Below are the minimum direct gap, electron affinity and ionisation energy of 8 films with (100) faces. They were calculated, not measured. The method was HSE03, and the program was VASP. The geometries come from a prior relaxation with PBEsol.

<table>
<tr><th>crystal</th><th>crystal structure</th><th>film</th><th>minimum direct gap (eV)</th><th>electron affinity (eV)</th><th>ionisation energy (eV)</th></tr>
<tr><td>Al6SbAs2P3(100)</td><td>C2</td><td>6.0 Å</td><td>0.468</td><td>5.06</td><td>5.53</td></tr>
<tr><td>SiGe3(100)</td><td>P-4m2</td><td>13.9 Å, H-capped</td><td>1.329</td><td>3.34</td><td>4.67</td></tr>
<tr><td>TiSiO4(100)</td><td>Cmmm</td><td>15.6 Å</td><td>2.196</td><td>6.26</td><td>8.46</td></tr>
<tr><td>Bi2SO2(100)</td><td>I4/mmm</td><td>7.6 Å</td><td>2.384</td><td>3.07</td><td>5.33</td></tr>
<tr><td>La2Si3N4O3(100)</td><td>P-42_1m</td><td>3.9 Å</td><td>3.504</td><td>1.64</td><td>5.10</td></tr>
<tr><td>MgGeN2(100)</td><td>Pna2_1</td><td>8.3 Å</td><td>2.329</td><td>3.19</td><td>5.49</td></tr>
<tr><td>HfTiO4(100)</td><td>I-4m2</td><td>3.9 Å</td><td>5.380</td><td>3.03</td><td>8.11</td></tr>
<tr><td>Mg4CdS5(100)</td><td>I-4m2</td><td>8.1 Å</td><td>3.461</td><td>3.22</td><td>6.68</td></tr>
</table>

The largest minimum direct gap in the table belongs to HfTiO4(100), with 5.380 eV. The smallest belongs to Al6SbAs2P3(100), with 0.468 eV. The table shows a tendency. A larger electron affinity usually comes with a smaller minimum direct gap. TiSiO4(100) does not fit this pattern when set beside Al6SbAs2P3(100). Its electron affinity is larger, 6.26 eV against 5.06 eV. Its minimum direct gap is larger, 2.196 eV against 0.468 eV.